Work function and density of states near the Fermi level of films that contain tellurium

The table below gives the work function and density of states near the Fermi level of 8 films that contain tellurium, calculated with PBEsol in CP2K. All geometries had been relaxed with PBE prior to the calculations reported here.

```
crystal,crystal structure,film,work function (eV),DOS within 0.2 eV of the Fermi level (states/eV per atom)
CrTe(10-10),NiAs type,3.6 Å,4.569,0.362
ZrSnTe(100),P4/nmm,10.3 Å,4.340,0.450
Nb2TeC(100),Imm2,8.0 Å,4.367,0.609
MnCrTe2(11-20),R3m,8.9 Å,4.814,0.627
GeSb2Te4(10-11),R-3m,7.5 Å,4.941,0.656
PdPtTe2(001),C2/m,20.3 Å,4.706,0.548
AlCuTe2(11-20),R-3m,6.0 Å,4.506,0.409
Pt3Te2Se4(100),C2/m,13.4 Å,5.271,0.390
```

The highest density of states near the Fermi level in the table belongs to GeSb2Te4(10-11), at 0.656 states/eV per atom, and the lowest to CrTe(10-10), at 0.362 states/eV per atom. The density of states near the Fermi level does not follow the work function in any clear way across this set. Compare ZrSnTe(100) (work function 4.340 eV, density of states near the Fermi level 0.450 states/eV per atom) with Nb2TeC(100) (work function 4.367 eV, density of states near the Fermi level 0.609 states/eV per atom): the first property is nearly equal, the second is not.